# Table of density of states near the Fermi level and maximum atomic spin moment for crystals that contain chromium

This file holds density of states near the Fermi level and maximum atomic spin moment for 14 crystals that contain chromium. The values come from LDA calculations run in CP2K. The crystal structures were relaxed with PBE before these calculations. The mean atomic mass is not a calculated result. It follows from the formula.

| crystal | structure | mean atomic mass (u) | DOS within 0.2 eV of the Fermi level (states/eV per atom) | max. spin moment of an atom (μB) |
|---|---|---|---|---|
| CrH2 | fluorite | 18 | 0.61 | 0.99 |
| VCrO3 | R32 | 30 | 1.54 | 0.00 |
| CrFeO3 | R32 | 31 | 1.73 | 0.00 |
| CrMoB4 | Immm | 32 | 0.68 | 0.00 |
| TiVCrN3 | P3m1 | 32 | 0.94 | 0.00 |
| CrS2 | I-42d | 39 | 0.44 | 2.34 |
| CrMoC2 | R-3m | 43 | 0.52 | 1.92 |
| Cr2AsP | Pmn2_1 | 52 | 1.03 | 0.83 |
| CrAs | NiAs type | 63 | 0.60 | 2.78 |
| CrAlCoSb | P2_1 | 65 | 1.28 | 0.01 |
| Cr2PI | Amm2 | 65 | 0.67 | 3.41 |
| Cr3Se4 | C2/m | 67 | 0.33 | 3.72 |
| Cr3Fe3Sn2 | P-6m2 | 70 | 1.80 | 0.00 |
| CrPb | NiAs type | 130 | 0.80 | 3.71 |

Sorting by density of states near the Fermi level roughly reverses the order by maximum atomic spin moment. Crystals with a higher density of states near the Fermi level mostly have a smaller maximum atomic spin moment. One exception is CrPb. It has a higher density of states near the Fermi level than CrMoC2 (0.80 states/eV per atom against 0.52 states/eV per atom), but its maximum atomic spin moment is larger (3.71 μB against 1.92 μB).